## Calculated mean nearest-neighbour distance and isotopically pure lattice thermal conductivity at 300 K of crystals that contain cadmium

We calculate the mean nearest-neighbour distance and isotopically pure lattice thermal conductivity at 300 K of 11 crystals that contain cadmium with r2SCAN, using the unnamed code, and collect the results in the table below. We take the mean atomic mass directly from the formula, not from the calculations.

| crystal | mean nearest-neighbour distance (Å) | lattice thermal conductivity at 300 K, single isotopes (W/(m K)) | mean atomic mass (u) |
|---|---|---|---|
| CdTe (zinc blende) | 2.8396 | 6.6 | 120 |
| ZnCdHgTe3 (Imm2) | 2.7518 | 1.5 | 127 |
| ZnCd3Te4 (P-43m) | 2.7325 | 5.3 | 114 |
| ZnCdTe2 (Pmc2_1) | 2.6965 | 5.7 | 108 |
| Cd2TeS (P-4m2) | 2.6428 | 5.1 | 96 |
| Cd2SeS (I-42d) | 2.5755 | 8.8 | 84 |
| ZnCdSe2 (P3m1) | 2.5062 | 4.6 | 84 |
| ZnCdSe2 (Pmn2_1) | 2.5008 | 5.4 | 84 |
| MgCd2SeS2 (Imm2) | 2.4993 | 8.2 | 65 |
| Zn3CdSe4 (P-4m2) | 2.4830 | 8.0 | 78 |
| Al4CdAs4Se (R3m) | 2.4654 | 15.8 | 60 |

The mean nearest-neighbour distance spans from 2.4654 Å for Al4CdAs4Se to 2.8396 Å for CdTe. In most cases a higher mean atomic mass comes with a larger mean nearest-neighbour distance. A comparison of ZnCdHgTe3 and CdTe runs against this tendency. ZnCdHgTe3 has the higher mean atomic mass of the two (127 u against 120 u), while its mean nearest-neighbour distance (2.7518 Å) is smaller than that of CdTe (2.8396 Å). We do not establish here that all of these crystals can be made. Some of them exist only on paper.